Here we look at 14 crystals that contain hafnium. Their band gaps were calculated with optB86b-vdW in VASP and are given in the table. Before these calculations, the structures were relaxed with a different method, PBE. Note for the mean atomic mass: it comes from the formula alone, not from the calculations.

```
crystal    structure  mean atomic mass (u)  band gap (eV)
HfAlWC           R3m                100.33            0.0
Zr2HfTiN4         Cm                 58.10            0.0
HfTiTaN3        P3m1                 74.89            0.0
HfTi2O6        P-3m1                 41.14            1.5
Li2HfWSe6         R3                 85.00            0.3
HfC              R3m                 95.25            0.6
ZrHf7C8         C2/m                 89.80            0.0
Li2HfWS6          R3                 56.86            0.7
HfMo            Cmmm                137.22            0.0
HfGeO4          Cmmm                 52.52            1.5
Li2HfWO6          R3                 47.22            3.0
Hf2SiN4        I-42d                 63.01            1.6
HfZn2SnO6         R3                 52.40            2.5
HfSi3O8          P-4                 32.56            4.8
```

Crystals with a higher mean atomic mass mostly have a smaller band gap. The tendency does not hold everywhere. Compare HfC and Zr2HfTiN4: the mean atomic mass is 95.25 u for HfC and 58.10 u for Zr2HfTiN4, while the band gap is 0.6 eV for HfC and 0.0 eV for Zr2HfTiN4, so the band gap of HfC is larger. Among the crystals that contain oxygen, 5 in all, the mean band gap is 2.7 eV, while the remaining crystals average 0.4 eV.

It is worth keeping in mind that such calculations cannot tell us whether each of these crystals can be made, and a few exist only on paper.